# Computed values for crystals that contain copper: volume per atom and density

With PBE in GPAW, the volume per atom and density were calculated for 13 crystals that contain copper. The results are listed in the table.

```
crystal,structure,volume per atom (Å³),density (g/cm³)
NaCuI2,P4/mmm,28.5,4.962
Cu3AuBr4,I4/mmm,21.4,6.860
Li2CuAs,Heusler,13.8,4.569
CuAsS,Pnma,20.1,4.705
ZnCu2GeSe4,I-42m,22.7,5.321
YAl8Cu4,I4/mmm,15.4,4.622
CoCu,C2/m,11.5,8.828
Cu2ZnSnSe4,I-42m,24.0,5.430
AlCu,R-3m,13.9,5.414
Al5Ni2Cu3,P4/mmm,12.8,5.727
SrCaCu2Bi4,P4mm,27.5,8.242
GaCuAsBr,R3m,24.3,4.916
CuHgSBr,Pmma,25.2,6.194
```

The volume per atom ranges from 11.5 Å³ for CoCu to 28.5 Å³ for NaCuI2. In this table, no clear relation is seen between density and volume per atom. Density follows from the mean atomic mass and the volume per atom. The mass is divided by the volume. When u and Å³ are the units, multiplication by 1.6605 yields g/cm³. A mean volume per atom of 14.0 Å³ is obtained for the 3 crystals that contain aluminium. The remaining crystals give 21.9 Å³. A close pair in density is formed by ZnCu2GeSe4 and AlCu, with 5.321 g/cm³ and 5.414 g/cm³. In volume per atom they are clearly apart: 22.7 Å³ and 13.9 Å³. These results do not establish that all of the crystals can be made. Some exist only on paper.